For each of 9 crystals of space group C2 that contain oxygen, the band gap and effective electron mass were calculated with PBEsol, using GPAW 26.7.0, and are entered in the table. Structures were relaxed beforehand with PBE.

| crystal | band gap (eV) | electron mass (mₑ) |
|---|---|---|
| YAlSi2O7 | 4.71 | 0.476 |
| LuYSi2O7 | 4.63 | 0.481 |
| Si2GeO6 | 4.51 | 0.536 |
| Si2GeCO8 | 4.42 | 0.700 |
| Hf2GeO6 | 4.32 | 0.632 |
| Bi2AsPO8 | 3.20 | 0.885 |
| InB3O6 | 3.19 | 0.597 |
| Al3SbAs2O12 | 3.11 | 0.934 |
| Si2SnCO8 | 2.79 | 0.682 |

Most crystals with a larger band gap have a smaller effective electron mass, but the trend is not strict. Compare Si2GeCO8 with InB3O6: Si2GeCO8 has the larger band gap (4.42 eV against 3.19 eV) but the larger effective electron mass (0.700 mₑ against 0.597 mₑ).

The same happens with Bi2AsPO8 against Si2SnCO8. Bi2AsPO8 shows the larger band gap, 3.20 eV to 2.79 eV, while its effective electron mass of 0.885 mₑ is larger than the 0.682 mₑ of Si2SnCO8. Range of band gap: from 2.79 eV for Si2SnCO8 up to 4.71 eV for YAlSi2O7. For Bi2AsPO8 and InB3O6 the band gap is almost equal (3.20 eV, 3.19 eV), while the effective electron mass is 0.885 mₑ for the first and 0.597 mₑ for the second. Mean band gap: 4.42 eV for the 3 crystals that contain germanium, 3.60 eV for the rest.